I ran PBE calculations in GPAW for 10 crystals of space group Cmmm that contain fluorine, and the table collects their band gaps. All structures come from an earlier relaxation with PBEsol. I took the mean atomic mass straight from the formula, not from the calculations.

\begin{tabular}{lrr}
\hline
crystal & band gap (eV) & mean atomic mass (u) \\
\hline
Na2YTe2F & 0.91 & 68.2 \\
K2YTe2F & 0.98 & 73.5 \\
AgPF4 & 1.12 & 35.8 \\
AgSbF4 & 1.34 & 50.9 \\
AgAsF4 & 1.38 & 43.1 \\
AgBiF4 & 1.50 & 65.5 \\
MgNiF4 & 1.54 & 26.5 \\
MgMnF4 & 2.18 & 25.9 \\
LiInF4 & 4.60 & 33.0 \\
RbKAl2F8 & 7.20 & 27.5 \\
\hline
\end{tabular}

Where the mean atomic mass is higher, the band gap is usually smaller. AgBiF4 does not fit the trend. Compared with AgPF4, its mean atomic mass is higher (65.5 u against 35.8 u), while its band gap is larger (1.50 eV against 1.12 eV). I do not find a consistent direction in the band gap along AgPF4 1.12 eV, AgAsF4 1.38 eV, AgSbF4 1.34 eV, AgBiF4 1.50 eV, even though only one element moves down its group.